# Computed minimum optical phonon frequency, formation energy, shear modulus and mean nearest-neighbour distance for crystals that contain molybdenum

We calculated the minimum optical phonon frequency, formation energy, shear modulus and mean nearest-neighbour distance of 9 crystals that contain molybdenum with PET-OMat-S, using UPET, and list them in the following table.

| crystal | min. optical phonon at Γ (cm⁻¹) | formation energy (eV/atom) | shear modulus (GPa) | mean nearest-neighbour distance (Å) |
|---|---|---|---|---|
| Nb2V3Mo3 (Pmm2) | 90.8 | −0.0395 | 43.6 | 2.6494 |
| WMoAs2P2 (Cm) | 137.3 | −0.2834 | 101.0 | 2.3777 |
| TiNiWMo (F-43m) | 146.9 | −0.0529 | 61.4 | 2.6740 |
| TaNbWMo3 (Cmm2) | 59.6 | −0.0631 | 83.8 | 2.7544 |
| VMoN2 (R-3m) | 98.2 | −0.6006 | 88.7 | 2.0974 |
| NbMoSi2Ge2 (F222) | 127.6 | −0.3196 | 105.5 | 2.5905 |
| TiRu4Mo3 (Cmmm) | 92.1 | −0.1358 | 111.8 | 2.6030 |
| AlCu2Mo3 (P4/mmm) | 82.6 | 0.1111 | 45.8 | 2.6582 |
| Zr4Fe3Mo5 (C2/m) | 81.4 | −0.1226 | 44.9 | 2.7089 |

Nb2V3Mo3 sits at the bottom of the shear modulus range with 43.6 GPa, and TiRu4Mo3 at the top with 111.8 GPa. In most cases, the higher the shear modulus, the lower the formation energy. Exceptions exist. One is TiRu4Mo3, whose shear modulus of 111.8 GPa is higher than the 88.7 GPa of VMoN2, while its formation energy of −0.1358 eV/atom is higher than the −0.6006 eV/atom of VMoN2. TiNiWMo and Zr4Fe3Mo5 likewise deviate from the trend. With 61.4 GPa, the shear modulus of TiNiWMo is higher than the 44.9 GPa of Zr4Fe3Mo5, but the formation energy of TiNiWMo is higher: −0.0529 eV/atom against −0.1226 eV/atom.